This table holds calculated elastic constant C13, bulk modulus and elastic constant C11 for 10 crystals of space group I4/mmm that contain carbon, obtained with PBEsol in VASP.

```json
[
  {"crystal": "LaNi2B2C", "C13 (GPa)": 136.61, "bulk modulus (GPa)": 181, "C11 (GPa)": 291},
  {"crystal": "TiNb2CN2", "C13 (GPa)": 132.54, "bulk modulus (GPa)": 295, "C11 (GPa)": 552},
  {"crystal": "Ti2VC3", "C13 (GPa)": 125.87, "bulk modulus (GPa)": 285, "C11 (GPa)": 539},
  {"crystal": "Ta2VC3", "C13 (GPa)": 125.53, "bulk modulus (GPa)": 327, "C11 (GPa)": 642},
  {"crystal": "Hf4CN2", "C13 (GPa)": 124.38, "bulk modulus (GPa)": 233, "C11 (GPa)": 445},
  {"crystal": "Ti2NbCN2", "C13 (GPa)": 114.15, "bulk modulus (GPa)": 303, "C11 (GPa)": 563},
  {"crystal": "Cu2CN2", "C13 (GPa)": 111.63, "bulk modulus (GPa)": 118, "C11 (GPa)": 145},
  {"crystal": "Hf2NbC3", "C13 (GPa)": 109.40, "bulk modulus (GPa)": 277, "C11 (GPa)": 544},
  {"crystal": "Zr3C2N", "C13 (GPa)": 108.23, "bulk modulus (GPa)": 248, "C11 (GPa)": 481},
  {"crystal": "C", "C13 (GPa)": 69.20, "bulk modulus (GPa)": 419, "C11 (GPa)": 954}
]
```

On the whole, the bulk modulus rose with the elastic constant C11, though not in every case. This did not hold for Hf2NbC3 and Ti2VC3. Hf2NbC3 had a higher elastic constant C11 (544 GPa, against 539 GPa for Ti2VC3), and yet its bulk modulus was lower: 277 GPa against 285 GPa. At the top of the range in bulk modulus stood C with 419 GPa, and at the bottom Cu2CN2 with 118 GPa.